## Computed volume per atom and density of crystals that contain germanium

Using UPET 0.3.1 with PET-OMat-S, we computed the volume per atom and density of 12 crystals that contain germanium. The results are listed in the table. The mean atomic mass followed from the formula and was therefore not one of the calculated results.

| crystal | structure | mean atomic mass (u) | volume per atom (Å³) | density (g/cm³) |
|---|---|---|---|---|
| KGeI3 | R3m | 98.5 | 46.20 | 3.54 |
| GeSn2Pb7 | Imm2 | 176.0 | 39.93 | 7.32 |
| GeSnBiSb3Te8 | Pm | 127.6 | 32.12 | 6.60 |
| Si3GeSn4 | R3m | 79.0 | 28.28 | 4.64 |
| AuGe2SbTe5 | P3m1 | 122.4 | 28.13 | 7.23 |
| Si5Ge6Sn | Pm | 57.9 | 23.11 | 4.16 |
| LaAl2Ge2 | P-3m1 | 67.6 | 22.76 | 4.93 |
| GeSn2C | I2_12_12_1 | 80.5 | 21.91 | 6.10 |
| HfCuGe | I4/mmm | 104.9 | 16.19 | 10.76 |
| CuGe | P2_13 | 68.1 | 15.23 | 7.42 |
| Si5Ge2SnC4 | Pmm2 | 37.7 | 14.51 | 4.32 |
| Co5Ni3SiGe3 | P3m1 | 59.7 | 11.52 | 8.61 |

I found that a larger volume per atom usually went together with a higher mean atomic mass. Si3GeSn4 and HfCuGe went against this. With 28.28 Å³, Si3GeSn4 had a larger volume per atom than HfCuGe, which had 16.19 Å³. Even so, the mean atomic mass of Si3GeSn4, 79.0 u, was lower than that of HfCuGe, 104.9 u. Another exception was Si5Ge6Sn compared with CuGe. With 23.11 Å³, Si5Ge6Sn had the larger volume per atom (against 15.23 Å³ for CuGe), yet we obtained a lower mean atomic mass for Si5Ge6Sn, 57.9 u against 68.1 u.